**Basal-plane phonon-limited resistivity at 300 K, bulk modulus, density of states near the Fermi level and shear modulus in crystals that contain carbon**

For 6 crystals that contain carbon, basal-plane phonon-limited resistivity at 300 K, bulk modulus, density of states near the Fermi level and shear modulus were calculated with PBEsol, using the unnamed plane-wave code. The results are collected below.

```
crystal  structure  basal-plane phonon-limited resistivity at 300 K (μΩ cm)  bulk modulus (GPa)  DOS within 0.2 eV of the Fermi level (states/eV per atom)  shear modulus (GPa)
NbRuMoC      P-6m2                                                     30.8               277.4                                                      0.588                  120
HfMoCO        P3m1                                                     41.8               264.6                                                      0.377                  127
HfTiC2    I4_1/amd                                                     18.1               253.0                                                      0.146                  182
Hf2RuC    P6_3/mmc                                                     44.5               202.4                                                      0.623                   95
NbAlC2        P3m1                                                     75.7               190.7                                                      0.186                   71
Zr3C          R-3c                                                     85.0               129.8                                                      0.887                   63
```

A higher basal-plane phonon-limited resistivity at 300 K tends to come with a lower bulk modulus. The trend does not always hold. NbRuMoC has a higher basal-plane phonon-limited resistivity at 300 K than HfTiC2 (30.8 μΩ cm against 18.1 μΩ cm), yet its bulk modulus is higher: 277.4 GPa compared with 253.0 GPa. The bulk modulus ranges from 129.8 GPa for Zr3C to 277.4 GPa for NbRuMoC.